## Elastic constant C33, volume per atom and elastic constant C44 of crystals of three elements

Using SevenNet 0.13.0 with SevenNet-l3i5, we obtained the elastic constant C33, volume per atom and elastic constant C44 of 7 crystals of three elements, listed in the table below.

| crystal | C33 (GPa) | volume per atom (Å³) | C44 (GPa) |
|---|---|---|---|
| AgPd2Sn (R3m) | 136.4 | 17.37 | 8.86 |
| CuPd2Sn3 (R-3c) | 130.4 | 20.30 | 31.21 |
| ReMoO6 (P4/mmm) | 520.5 | 13.88 | 54.12 |
| Nb2CuPt (P4/mmm) | 258.2 | 16.22 | 58.67 |
| Zr4HfO10 (I4/m) | 473.2 | 11.28 | 61.09 |
| Al6AsN5 (P31m) | 301.1 | 12.18 | 72.86 |
| Hf3C2N (I4/mmm) | 486.0 | 12.32 | 142.78 |

As the volume per atom grows, the elastic constant C44 tends to fall, though not in every case. Compare Hf3C2N and Zr4HfO10: the volume per atom is 12.32 Å³ for Hf3C2N and 11.28 Å³ for Zr4HfO10, while the elastic constant C44 is 142.78 GPa and 61.09 GPa. Against the tendency, the elastic constant C44 of Hf3C2N is higher.